We begin with a table of 10 crystals of three elements and their formation energy, mean nearest-neighbour distance and net spin moment per atom. The values come from calculations with PBE, carried out in the unnamed plane-wave code. The mean atomic mass in the table is not a result of the calculations. It follows directly from the formula.

```json
[
  {"crystal": "MnFeGe4 (I422)", "formation energy (eV/atom)": -0.06, "mean nearest-neighbour distance (Å)": 2.54, "mean atomic mass (u)": 67, "net moment per atom (μB)": 0.5},
  {"crystal": "Zr5Mn5Si6 (P31m)", "formation energy (eV/atom)": -0.49, "mean nearest-neighbour distance (Å)": 2.52, "mean atomic mass (u)": 56, "net moment per atom (μB)": 0.5},
  {"crystal": "Co5AgPd (P2_1/m)", "formation energy (eV/atom)": 0.19, "mean nearest-neighbour distance (Å)": 2.49, "mean atomic mass (u)": 73, "net moment per atom (μB)": 1.3},
  {"crystal": "GdScO3 (P3m1)", "formation energy (eV/atom)": -3.37, "mean nearest-neighbour distance (Å)": 2.17, "mean atomic mass (u)": 50, "net moment per atom (μB)": 1.4},
  {"crystal": "YVO3 (cubic perovskite)", "formation energy (eV/atom)": -2.65, "mean nearest-neighbour distance (Å)": 2.07, "mean atomic mass (u)": 38, "net moment per atom (μB)": 0.2},
  {"crystal": "TiRuO4 (P2_1/c)", "formation energy (eV/atom)": -1.79, "mean nearest-neighbour distance (Å)": 1.99, "mean atomic mass (u)": 35, "net moment per atom (μB)": 0.1},
  {"crystal": "FeCoB2 (Pbcm)", "formation energy (eV/atom)": -0.36, "mean nearest-neighbour distance (Å)": 1.98, "mean atomic mass (u)": 34, "net moment per atom (μB)": 0.2},
  {"crystal": "TiVO4 (Cm)", "formation energy (eV/atom)": -2.69, "mean nearest-neighbour distance (Å)": 1.83, "mean atomic mass (u)": 27, "net moment per atom (μB)": 0.2},
  {"crystal": "VWO5 (Pmn2_1)", "formation energy (eV/atom)": -2.20, "mean nearest-neighbour distance (Å)": 1.78, "mean atomic mass (u)": 45, "net moment per atom (μB)": 0.1},
  {"crystal": "VSeO5 (Pnma)", "formation energy (eV/atom)": -1.27, "mean nearest-neighbour distance (Å)": 1.69, "mean atomic mass (u)": 30, "net moment per atom (μB)": 0.1}
]
```

Among the crystals in the table, MnFeGe4 has the largest mean nearest-neighbour distance (2.54 Å), and VSeO5 has the smallest mean nearest-neighbour distance (1.69 Å). Crystals with a higher mean atomic mass tend to have a larger mean nearest-neighbour distance as well. The tendency is not without exceptions. Compare VWO5 with TiRuO4: the mean atomic mass of VWO5, 45 u, is higher than the 35 u of TiRuO4, and yet the mean nearest-neighbour distance of VWO5, 1.78 Å, is smaller than that of TiRuO4, 1.99 Å.